# A table of mean nearest-neighbour distance, minimum direct gap and electron affinity for films with (110) faces that contain nitrogen

We start with 13 films with (110) faces that contain nitrogen. Their mean nearest-neighbour distance, minimum direct gap and electron affinity were calculated with PBEsol in the unnamed code, and the table shows the results.

```
crystal,crystal structure,film,mean nearest-neighbour distance (Å),minimum direct gap (eV),electron affinity (eV)
Ba3ZnN2O(110),P4/mmm,11.5 Å,2.240,0.36,1.99
ScGa2N3(110),–,"10 Å, Sc at the surface",1.951,1.19,2.03
ScN(110),zinc blende,10.3 Å,2.046,1.87,2.04
YSc2N3(110),I4/mmm,4.6 Å,2.152,0.28,2.68
YSc3InN5(110),I4mm,9.2 Å,2.203,0.69,2.88
ZnCN2(110),I-42d,15.5 Å,1.403,3.44,3.09
Si2N2O(110),Cmc2_1,9.4 Å,1.654,3.86,3.09
LiGe2N3(110),Cmc2_1,9.6 Å,1.837,2.52,3.30
GaAlN2(110),P4/mmm,16.6 Å,2.054,1.49,3.57
AlGa2N3(110),–,"10 Å, Al at the surface",1.877,1.90,3.82
GaN(110),zinc blende,11.3 Å,1.912,1.59,4.26
Ga2InN3(110),–,"10 Å, In at the surface",1.959,0.19,4.57
In2AsN(110),–,"9 Å, N at the surface",2.290,0.16,4.70
```

As a rule, though not without exceptions, the crystals whose mean nearest-neighbour distance is larger have a smaller minimum direct gap. YSc3InN5(110) and Ga2InN3(110) are an example that does not fit. Although the mean nearest-neighbour distance of YSc3InN5(110) is larger (2.203 Å, versus 1.959 Å for Ga2InN3(110)), its minimum direct gap is larger (0.69 eV, versus 0.19 eV).